# Overview of crystals that contain cadmium with calculated mean nearest-neighbour distance and density

We calculate the mean nearest-neighbour distance and density of 16 crystals that contain cadmium with PET-MAD-S 1.6, using UPET 0.3.1, and collect the values in the table below. Unlike the other columns, the mean atomic mass requires no calculation beyond the formula.

| crystal | structure | mean atomic mass (u) | mean nearest-neighbour distance (Å) | density (g/cm³) |
|---|---|---|---|---|
| Cd2PbF6 | I4/mmm | 60.7 | 2.38 | 7.0 |
| Mg4Zn2CdHgS8 | Cm | 49.8 | 2.40 | 3.7 |
| SrCd3O4 | Pm-3m | 61.1 | 2.41 | 7.2 |
| Mg5Cd3Se3S5 | Cm | 53.5 | 2.49 | 3.6 |
| Zn4CdTe4S | Imm2 | 91.6 | 2.55 | 5.5 |
| Cd5Hg3SeS7 | R3m | 91.7 | 2.56 | 5.8 |
| Cd4Se3S | P-43m | 89.8 | 2.60 | 5.3 |
| Cd3TeSeS | Imm2 | 96.0 | 2.64 | 5.4 |
| MgCdSn2PbS5 | Fmm2 | 74.2 | 2.66 | 5.3 |
| CdAu2GeTe4 | I-42m | 136.2 | 2.70 | 7.2 |
| CdPbSe2 | P-4m2 | 119.4 | 2.75 | 5.8 |
| Mg3Cd3Te5Se | P3m1 | 93.9 | 2.76 | 4.7 |
| CdSb | Pbca | 117.1 | 2.83 | 6.6 |
| Cd5Hg3Te8 | Cm | 136.5 | 2.84 | 6.4 |
| La2CdSe4 | I-42d | 100.9 | 2.84 | 6.3 |
| InCd3 | Immm | 113.0 | 2.91 | 8.0 |

The largest mean nearest-neighbour distance belongs to InCd3 (2.91 Å), the smallest to Cd2PbF6 (2.38 Å). A higher mean atomic mass tends to go with a larger mean nearest-neighbour distance in this table. Counter to this tendency, the mean nearest-neighbour distance of CdAu2GeTe4 (2.70 Å) is smaller than that of La2CdSe4 (2.84 Å), even though the mean atomic mass of CdAu2GeTe4 is higher (136.2 u vs 100.9 u).